Poisson's ratio and mean nearest-neighbour distance: crystals that contain gallium

Each of the 10 crystals that contain gallium in this table has its Poisson's ratio and mean nearest-neighbour distance given, calculated with PBEsol in VASP 6.6.1.

```
crystal       structure  Poisson's ratio  mean nearest-neighbour distance (Å)
AlGaSe3              Cc           0.2352                               2.3787
YGa                Cmcm           0.2420                               2.8001
Al2Ga2Sb3As       P-4m2           0.2627                               2.5972
GaAl3As4           Pmm2           0.2634                               2.4574
Ga4In3As7           R3m           0.2716                               2.4976
GaInTl2Se4        I-42m           0.2955                               2.6834
LuGaIn2          P4/mmm           0.2999                               3.0896
YAl2Ga2InN6          C2           0.3303                               1.9763
YGaInN3            P3m1           0.3347                               2.2687
GaFe3        Cu3Au type           0.3410                               2.5443
```

Sorting by Poisson's ratio does not bring the mean nearest-neighbour distance into any clear order. The Poisson's ratio ranges from 0.2352 for AlGaSe3 up to 0.3410 for GaFe3. Split the table: 5 crystals contain indium. Their mean Poisson's ratio is 0.3064, against 0.2689 for the rest.